Here are Debye temperature and elastic constant C44 for 15 crystals that contain nitrogen. None of these are measured. They were calculated with PET-OMat-S+D3(BJ) in UPET.

```
crystal            elastic Debye temperature (K)  C44 (GPa)
BN (zinc blende)                            1844      428.3
AlBN2 (P3m1)                                1070      126.2
Si3N4 (I-43d)                               1064      219.1
Sc2Al2InN5 (R-3m)                            796      136.9
Y2Sc3N5 (R-3m)                               740      141.6
Sc2AlIn2N5 (R3m)                             658      112.3
GaN (zinc blende)                            617      150.2
YScGaN3 (P3m1)                               528       74.0
Ga2InN3 (P3m1)                               511       71.3
Hf3Si3N8 (R3)                                481       83.8
YIn5N6 (P-3m1)                               479       82.1
MgPbN2 (R-3m)                                464       80.5
YScN2 (R3m)                                  393       29.4
Y4AlGaN6 (R3)                                370       65.0
Al2InAs2N (I-4m2)                            333       38.9
```

Crystals with a higher Debye temperature mostly have a higher elastic constant C44 as well. AlBN2 and GaN are one exception. The Debye temperature of AlBN2 is higher (1070 K against 617 K). But its elastic constant C44 is lower (126.2 GPa against 150.2 GPa).